## Calculated density of states near the Fermi level and lattice parameter a of crystals with the rock-salt structure

For 15 crystals with the rock-salt structure, the density of states near the Fermi level and lattice parameter a were calculated in VASP 6.6.1 with HSE06, and the table collects the results. The mean atomic mass was derived from the formula rather than computed.

```
crystal  mean atomic mass (u)  DOS within 0.2 eV of the Fermi level (states/eV per atom)  a (Å)
TiP                      39.4                                                      0.465  4.940
YO                       52.5                                                      0.338  4.774
PdTe                    117.0                                                      0.486  5.539
InTe                    121.2                                                      0.431  6.206
BiTe                    168.3                                                      0.722  6.422
TaP                     106.0                                                      0.556  5.017
ScP                      38.0                                                      0.077  5.310
CdTe                    120.0                                                      0.323  6.074
ZnTe                     96.5                                                      0.376  5.735
YP                       59.9                                                      0.052  5.662
YSb                     105.3                                                      0.093  6.187
ScSe                     62.0                                                      0.469  5.438
GaP                      50.3                                                      0.432  5.111
YAs                      81.9                                                      0.059  5.808
SnSb                    120.2                                                      0.352  6.111
```

A higher mean atomic mass tended to go with a larger lattice parameter a. One exception was TaP: its mean atomic mass was higher than that of YP (106.0 u against 59.9 u), yet its lattice parameter a was smaller (5.017 Å against 5.662 Å). Another pair that did not follow the tendency was YO and ScP. YO had the higher mean atomic mass (52.5 u versus 38.0 u), but its lattice parameter a was smaller, at 4.774 Å against 5.310 Å. The series YP 5.662 Å, YAs 5.808 Å, YSb 6.187 Å differed in one element only, taken down a group, and the lattice parameter a rose throughout.